**Crystals of space group I-4 that contain arsenic: calculated formation energy and mean nearest-neighbour distance**

The formation energy and mean nearest-neighbour distance shown in the table for 9 crystals of space group I-4 that contain arsenic are not measured but computed, using r2SCAN as implemented in GPAW.

```
crystal      formation energy (eV/atom)  mean nearest-neighbour distance (Å)
Hg2GeSnAs4                      -0.0367                                 2.53
ZnCdPb2As4                      -0.1077                                 2.55
MgHgPb2As4                      -0.1126                                 2.65
BeCdSnPbAs4                     -0.1605                                 2.42
ZnCdSn2As4                      -0.2332                                 2.53
Zn2SiSnAs4                      -0.2717                                 2.43
Be2SiGeAs4                      -0.2774                                 2.29
Ga4InAs5                        -0.4399                                 2.48
Al5AsP4                         -0.7291                                 2.38
```

The two ends of the table in formation energy are Hg2GeSnAs4, with -0.0367 eV/atom, and Al5AsP4, with -0.7291 eV/atom, the former having the highest formation energy and the latter the lowest formation energy. On the whole, the formation energy and the mean nearest-neighbour distance rise together: where the formation energy is higher, the mean nearest-neighbour distance is mostly larger too, with some exceptions. A counterexample is provided by Hg2GeSnAs4, whose formation energy of -0.0367 eV/atom is higher than the -0.1126 eV/atom of MgHgPb2As4, while its mean nearest-neighbour distance (2.53 Å) is nevertheless smaller than the 2.65 Å of MgHgPb2As4. Grouping the table in two, the 3 crystals that contain lead reach a mean formation energy of -0.1269 eV/atom, and the other crystals one of -0.3313 eV/atom.